### Electron affinity and ionisation energy of sheets that contain sulfur

Here we look at 6 sheets that contain sulfur. For each one, the table gives the electron affinity and ionisation energy, calculated with LDA+SOC using GPAW 26.7.0. These calculations did not relax the structures themselves. The structures had already been relaxed with PBE+D3(BJ).

| crystal | form | electron affinity (eV) | ionisation energy (eV) |
|---|---|---|---|
| MoS2 | 3 layers | 4.60 | 5.538 |
| MoSeS | single layer | 4.27 | 5.727 |
| WS2 | single layer | 4.13 | 5.727 |
| WSeS | 2 layers | 4.58 | 5.796 |
| GaS | parallel, S over S | 4.13 | 6.240 |
| SnSeS | single layer | 5.62 | 6.320 |

If we compare the electron affinity with the ionisation energy, no clear pattern appears. Knowing one of them here does not tell us much about the other. Of all the crystals in the table, SnSeS has the highest ionisation energy, at 6.320 eV, and MoS2 has the lowest ionisation energy, at 5.538 eV.